Values of change in volume per atom, distance to the site's neighbours and density of states near the Fermi level in a set of point defects in crystals that contain hafnium

All entries in the table come from PBEsol calculations in VASP 6.6.1 and give the change in volume per atom, distance to the site's neighbours and density of states near the Fermi level of 8 point defects in crystals that contain hafnium.

```
crystal     crystal structure                                                               defect  change in volume (%)  mean distance to neighbours (Å)  DOS within 0.4 eV of the Fermi level (states/eV per atom)
HfB2                   P6/mmm  N-doped, +1.6% biaxial strain in the (0001) plane, cell of 24 atoms                -0.349                            1.880                                                        0.2
HfN                 rock salt                                                               25% Li                -4.388                            2.212                                                        0.1
HfTiN2                 P4/mmm                                           Sc-doped, cell of 32 atoms                 0.818                            2.221                                                        0.4
HfTa2C3                  Immm                                                              6.67% B                 0.592                            2.272                                                        0.3
Zr4HfN5                  R-3m                                                                 5% B                 0.952                            2.289                                                        0.3
HfC                    I4/mmm                      25% Sc, +0.5% biaxial strain in the (001) plane                 0.065                            2.318                                                        0.3
HfTaNb2N4                P3m1                                            S-doped, cell of 32 atoms                 2.916                            2.348                                                        0.3
Hf3Ti2MoN6                 Pm                                                             16.7% Cl                 9.842                            2.536                                                        0.4
```

The change in volume per atom is largest for Hf3Ti2MoN6 with 16.7% Cl, at 9.842 %, and smallest for HfN with 25% Li, at -4.388 %. Crystals with a larger change in volume per atom tend to have a larger distance to the site's neighbours as well. The trend does not hold for Sc-doped HfTiN2 and HfC with 25% Sc, among others: Sc-doped HfTiN2 has the larger change in volume per atom of the two (0.818 % against 0.065 %) but a smaller distance to the site's neighbours (2.221 Å against 2.318 Å).